The table below covers 13 crystals that contain phosphorus and gives the longitudinal speed of sound and elastic constant C13 of each. MACE-MPA-0 calculations in MACE 0.3.16 supply every value.

| crystal | structure | longitudinal speed of sound (km/s) | C13 (GPa) |
|---|---|---|---|
| K2Ca2AsP | P4mm | 4.0 | 16 |
| K5Sr2P3 | Fmmm | 4.1 | 11 |
| NaMnP | P4/nmm | 4.7 | 25 |
| Ga6As3P2N | P3m1 | 4.8 | 43 |
| Ga3CuP2Se2 | P-4m2 | 4.9 | 53 |
| Ga3As2P | I-4m2 | 5.1 | 54 |
| GaInP2 | P4/mmm | 5.1 | 43 |
| MnWAsP | P3m1 | 5.5 | 140 |
| Mn4CoP | P4/mcc | 5.7 | 107 |
| Cr3PO7 | R3m | 6.9 | 124 |
| Zr2PC | P4/mmm | 7.1 | 45 |
| CoMoP2 | P-3m1 | 7.2 | 157 |
| Al3P2N | P3m1 | 7.8 | 67 |

In most cases, a crystal whose longitudinal speed of sound is higher also has a higher elastic constant C13. Zr2PC and MnWAsP run against this tendency: Zr2PC has the higher longitudinal speed of sound (7.1 km/s against 5.5 km/s), yet its elastic constant C13 is lower (45 GPa against 140 GPa).

The longitudinal speed of sound hardly separates Zr2PC (7.1 km/s) from CoMoP2 (7.2 km/s), yet their elastic constants C13 differ clearly, at 45 GPa and 157 GPa. The table's highest elastic constant C13 belongs to CoMoP2 (157 GPa), its lowest to K5Sr2P3 (11 GPa).